Formation energy and minimum direct gap of crystals that contain silicon

For 9 crystals that contain silicon, the formation energy and minimum direct gap shown below come from calculations with PBEsol, run in Quantum ESPRESSO. Mean atomic mass comes straight from the formula rather than from the calculations.

| crystal | formation energy (eV/atom) | minimum direct gap (eV) | mean atomic mass (u) |
|---|---|---|---|
| MgCu2SiSe3S (Cm) | -0.5707 | 1.0 | 56.1 |
| Zr2HfSiO8 (C222) | -3.2483 | 3.5 | 43.1 |
| MgAg2SiO4 (I-4) | -1.7645 | 1.0 | 41.5 |
| ZrHfSi2O8 (Immm) | -2.9938 | 1.6 | 37.8 |
| HfSi3Ge2N8 (Cm) | -0.7547 | 1.5 | 37.1 |
| GeSiO3 (cubic perovskite) | -1.8495 | 2.4 | 29.7 |
| TiSiO4 (I4_1md) | -2.8947 | 1.6 | 23.3 |
| Al2SiO5 (P-1) | -3.0249 | 5.6 | 20.3 |
| SiC (Imm2) | 0.0874 | 1.5 | 20.0 |

As a rule, the formation energy falls as the minimum direct gap rises in this table. The tendency has exceptions, among them SiC and MgAg2SiO4. Although the minimum direct gap of SiC is larger, at 1.5 eV against 1.0 eV, its formation energy is higher: 0.0874 eV/atom against -1.7645 eV/atom. Split the table in two. The 6 crystals that contain oxygen average 2.6 eV in minimum direct gap, the remainder 1.3 eV.